The table lists the heat capacity at 300 K, shear modulus, linear thermal expansion coefficient at 300 K and volume per atom of 11 crystals of space group R-3m, calculated with PET-OMAD-S in UPET.

```
crystal    isobaric heat capacity at 300 K (J/(K·mol of atoms))  shear modulus (GPa)  linear thermal expansion at 300 K (×10⁻⁶/K)  volume per atom (Å³)
Sr2PI                                                      24.8                   18                                           22                33.271
CsBiSe2                                                    25.5                   16                                           24                33.038
CaGe2                                                      24.0                   39                                           13                23.359
Ni3Pb2Se2                                                  25.2                   24                                           25                18.223
Al3Ag                                                      24.2                   36                                           21                16.175
LiCoSe2                                                    24.0                   32                                           24                16.170
NaScO2                                                     20.6                   73                                           14                11.607
LuZr2B6                                                    17.4                  196                                           11                10.232
Zr2NbB6                                                    16.6                  200                                            7                 9.701
Zr2TaB6                                                    16.6                  203                                            6                 9.661
Zr2VB6                                                     16.1                  205                                            6                 9.342
```

The heat capacity at 300 K ranges from 16.1 J/(K·mol of atoms) for Zr2VB6 to 25.5 J/(K·mol of atoms) for CsBiSe2. A higher heat capacity at 300 K is mostly accompanied by a lower shear modulus. For Ni3Pb2Se2 and Sr2PI the trend does not hold: Ni3Pb2Se2 has the higher heat capacity at 300 K (25.2 J/(K·mol of atoms), 24.8 J/(K·mol of atoms) for Sr2PI), and its shear modulus of 24 GPa is higher than the 18 GPa of Sr2PI. The 4 crystals that contain zirconium have a mean heat capacity at 300 K of 16.7 J/(K·mol of atoms), against 24.0 J/(K·mol of atoms) for the remainder.